We calculated the refractive index at 589 nm and lattice parameter a of 7 crystals of space group P4/mmm with HSE06 in VASP and list the results below. Calculations of this kind do not show whether all of these crystals can be made, and some of them exist only on paper.

```
crystal    refractive index at 589 nm   a (Å)
ZrSnPb2O6                         2.3  4.1253
Sr2ZrSnO6                         1.9  4.1109
Ba2HfTiO6                         2.1  4.0846
ZrGe2SnO6                         2.5  4.0636
SrCaTi2O6                         2.2  3.8723
LaYAl2O6                          2.0  3.7267
Mg3BN3                            2.1  3.0762
```

At the top of the refractive index at 589 nm scale stands ZrGe2SnO6 with 2.5, at the bottom Sr2ZrSnO6 with 1.9. Between the lattice parameter a and the refractive index at 589 nm of these crystals there is no clear connection.